# Minimum optical phonon frequency, formation energy and mean nearest-neighbour distance in a set of crystals of three elements

The table below gives the minimum optical phonon frequency, formation energy and mean nearest-neighbour distance of 13 crystals of three elements, calculated with PBEsol in the unnamed code.

```
crystal  structure  min. optical phonon at Γ (cm⁻¹)  formation energy (eV/atom)  mean nearest-neighbour distance (Å)
MoSnO4        Cmmm                           122.55                       -1.72                               2.0257
ZrIn3N4      Pm-3m                           117.64                       -0.21                               2.3337
Zn2NiPt       Pmmm                           116.98                       -0.41                               2.5503
Hf2SiN4      P-3m1                           107.18                       -0.99                               1.8780
Cu2PtW      P4/mmm                            63.67                        0.31                               2.6572
CuAuSn        R-3m                            33.71                       -0.03                               2.5799
HfSnS4        Imma                            23.48                       -0.96                               2.5424
V2Pb3O7     I4/mmm                           -26.46                       -1.78                               2.0913
SrVPb2      I4/mmm                           -54.03                        0.08                               2.9814
CaCu2P2     I4/mmm                           -59.43                       -0.62                               2.4661
TiIrO4        Cmmm                           -97.05                       -1.94                               1.9680
VGe2Sn        Pmm2                          -106.90                        0.48                               2.5598
Hf2GeO6       Immm                          -290.44                       -2.64                               2.1115
```

The minimum optical phonon frequency ranges from -290.44 cm⁻¹ for Hf2GeO6 up to 122.55 cm⁻¹ for MoSnO4. No clear relationship between the minimum optical phonon frequency and the formation energy emerges from this table.

Negative frequencies in the table denote imaginary modes. Where one appears, the structure is not stable in the form given.